In the following table, 18 crystals of 5 elements are compared by their band gap, mean nearest-neighbour distance and density. These values come from calculations with PBEsol in the unnamed plane-wave code.

```
crystal                band gap (eV)  mean nearest-neighbour distance (Å)  density (g/cm³)
In8Ge2Sb4SeS (Amm2)              0.0                                2.681              5.5
KLaTaFeO6 (P4mm)                 0.0                                2.086              6.9
KEuHfNbO6 (F-43m)                0.0                                2.165              7.0
CaGeSnPb5O2 (Amm2)               0.0                                2.531              9.0
Ba4Mg2In2Si3Ge (Fmm2)            0.0                                2.942              4.6
AlGa2InSb2As2 (Pm)               0.0                                2.522              5.2
Ga6In6Sb9As2P (P1)               0.0                                2.580              5.6
AlGa2In3As3P3 (Cm)               0.2                                2.468              4.8
AlGa10InAs2P10 (P1)              0.5                                2.317              4.3
Al6Ag2As3PTe4 (Fmm2)             0.7                                2.521              4.6
Al2Ga3InAs4N2 (Cm)               0.7                                2.129              5.2
Al3GaSb2AsP (Pm)                 0.7                                2.467              4.1
Zn3Al3SbAs2Se3 (Cm)              0.9                                2.449              4.6
Lu2Sc2Ga2InN7 (Imm2)             0.9                                2.192              8.2
ZrSiGeSnO8 (Imm2)                2.0                                1.864              5.8
CsLiTaNbO6 (R3m)                 2.8                                1.997              6.3
YAlGaInO6 (R3)                   2.8                                1.967              6.2
BaCaScTaO6 (F-43m)               3.1                                2.164              6.3
```

As a rough trend, the mean nearest-neighbour distance is smaller for crystals whose band gap is larger. Al6Ag2As3PTe4 and KLaTaFeO6 go against this tendency. Al6Ag2As3PTe4 has the larger band gap of the two (0.7 eV against 0.0 eV), but its mean nearest-neighbour distance (2.521 Å) is larger than that of KLaTaFeO6 (2.086 Å). Likewise, AlGa2In3As3P3 does not follow the pattern when it is compared with KEuHfNbO6. With 0.2 eV for AlGa2In3As3P3 and 0.0 eV for KEuHfNbO6, AlGa2In3As3P3 has the larger band gap, but its mean nearest-neighbour distance is larger (2.468 Å against 2.165 Å). Looking at the mean nearest-neighbour distance, the two ends of the range are Ba4Mg2In2Si3Ge with 2.942 Å and ZrSiGeSnO8 with 1.864 Å.

It is common for PBEsol to give band gaps that are smaller than those found in measurements. These results do not show whether each crystal can be produced in practice, and some of the structures exist only on paper.